Calculations with PBE in GPAW gave the maximum atomic spin moment and defect formation energy for 15 point defects in crystals that contain antimony, which are tabulated below.

| crystal | crystal structure | defect | max. spin moment of an atom (μB) | defect formation energy (eV) |
|---|---|---|---|---|
| Zr4Co4BiSb3 | P-43m | Zr-on-Co antisite, cell of 24 atoms | 1.004 | 5.734 |
| Zr2Co2SbP | R3m | Zr-on-Sb antisite, cell of 24 atoms | 0.116 | 3.596 |
| Co2Cu2SbAs | P4mm | As vacancy, cell of 23 atoms | 0.000 | 2.578 |
| Al4SbAs2P | Pm | As interstitial, cell of 33 atoms | 0.200 | 2.575 |
| BiSbTe2Se | – | Sb vacancy, sheet, cell of 34 atoms | 0.039 | 2.421 |
| AlInSbAs | Pmm2 | Sb vacancy, cell of 31 atoms | 0.057 | 2.395 |
| GaInSb2 | P-4m2 | In vacancy, cell of 31 atoms | 0.057 | 2.262 |
| Ga3InSb2As2 | P3m1 | Ga vacancy (site 2 of 3), +1.6% biaxial strain in the (0001) plane, cell of 31 atoms | 0.060 | 2.226 |
| Ga3SbAs2 | Imm2 | Sb-on-Ga antisite (next to 2 As and 2 Sb), cell of 30 atoms | 0.007 | 2.065 |
| AlInSbP | Pmm2 | Sb vacancy, cell of 31 atoms | 0.059 | 2.014 |
| KSbP2S7 | C2 | P vacancy, cell of 32 atoms | 0.173 | 1.914 |
| In2SbAs | P-4m2 | As interstitial, cell of 33 atoms | 0.108 | 1.823 |
| AlBSbAs | R3m | H interstitial, cell of 29 atoms | 0.209 | 0.812 |
| TiPbSb2 | R3m | Ti-on-Pb antisite, cell of 28 atoms | 0.516 | 0.477 |
| GeSb2Te2Se2 | – | Ge-on-Sb antisite (next to 6 Te), sheet, cell of 28 atoms | 0.088 | -0.053 |

- The values gave no indication of a clear link between the maximum atomic spin moment and the defect formation energy.
- The mean maximum atomic spin moment was 0.373 μB among the 3 crystals that contain cobalt and 0.131 μB among the others.
- The calculations placed the Zr-on-Co antisite in Zr4Co4BiSb3 at the top of the range in maximum atomic spin moment, with 1.004 μB, and the As vacancy in Co2Cu2SbAs at the bottom, with 0.000 μB.

Defect energies were computed for neutral defects, taking the pure elements as the reservoir for exchanged atoms.